Computed band gaps for a set of crystals of space group Imma

For 10 crystals of space group Imma, the table reports band gaps as obtained from calculations with PBE. These calculations were carried out in VASP 6.6.1. All calculations start from structures that had been relaxed with PBEsol. The mean atomic mass is included for reference. It is obtained from the formula rather than computed.

```
crystal   band gap (eV)  mean atomic mass (u)
Si2C              0.000                  22.7
ScAlN2            0.846                  25.0
Si2Ge             0.470                  42.9
LaGaO3            3.555                  51.3
LiTaGaS4          0.000                  55.1
MnFe2Co           0.000                  56.4
CsWSbO6           2.772                  59.4
AlGaTe3           0.000                  95.9
InSn              0.000                 116.8
Pb2SeS            0.162                 131.4
```

The table shows no clear relation between the band gap and the mean atomic mass.